# Values of volume per atom and minimum optical phonon frequency in crystals that contain sulfur

The table below lists the volume per atom and minimum optical phonon frequency of 13 crystals that contain sulfur, all calculated with MACE-MPA-0 in MACE.

| crystal | structure | volume per atom (Å³) | min. optical phonon at Γ (cm⁻¹) |
|---|---|---|---|
| ZrS | NiAs type | 17.7 | 150 |
| PdPtS2 | P2/m | 19.2 | 41 |
| BaHfS2 | R3m | 30.8 | 40 |
| ZrSnS4 | P-4m2 | 22.2 | 35 |
| Sn3Se2S | P-3m1 | 26.8 | 24 |
| Cd4HgTe3S2 | Cm | 32.3 | 19 |
| ZnPb2Se2S | I-4m2 | 32.7 | −32 |
| Pb4SeS3 | Pm-3m | 28.1 | −35 |
| MnCoSeS | P-6m2 | 15.9 | −43 |
| SrVS3 | P6_3/mmc | 21.0 | −119 |
| Sn2TeS | P4/mmm | 29.1 | −122 |
| SiGeSn2S8 | Imm2 | 22.0 | −264 |
| ZnBeS2 | P-6m2 | 17.8 | −371 |

The volume per atom does not follow the minimum optical phonon frequency in any obvious way in this set. In the phonon table, a negative frequency is how an imaginary frequency is listed. An imaginary frequency means that the structure is not stable in this form.